Transverse speed of sound, Poisson's ratio and electronic permittivity, crystals of space group P-43m

7 crystals of space group P-43m. Columns: transverse speed of sound, Poisson's ratio and electronic permittivity. Values calculated with r2SCAN, run in the unnamed code.

| crystal | transverse speed of sound (km/s) | Poisson's ratio | electronic relative permittivity |
|---|---|---|---|
| Li4Zn4AsP3 | 3.70 | 0.1825 | 9.1 |
| Si3SnC4 | 5.96 | 0.1858 | 7.3 |
| Li4Zn4As3P | 3.31 | 0.1904 | 9.8 |
| ZnBe3Se4 | 3.21 | 0.2425 | 5.8 |
| Al3InN4 | 4.82 | 0.2674 | 4.9 |
| Mg3ZnSe4 | 2.31 | 0.3343 | 4.7 |
| Ag4Br3Cl | 0.63 | 0.4702 | 3.9 |

The highest electronic permittivity belongs to Li4Zn4As3P (9.8) and the lowest to Ag4Br3Cl (3.9). Where the Poisson's ratio is higher, the electronic permittivity is mostly lower. Exception: Li4Zn4As3P has the higher Poisson's ratio (0.1904 vs 0.1825 for Li4Zn4AsP3), but its electronic permittivity is higher (9.8 vs 9.1). Mean electronic permittivity: 7.3 for the 4 crystals that contain zinc, 5.4 for the others.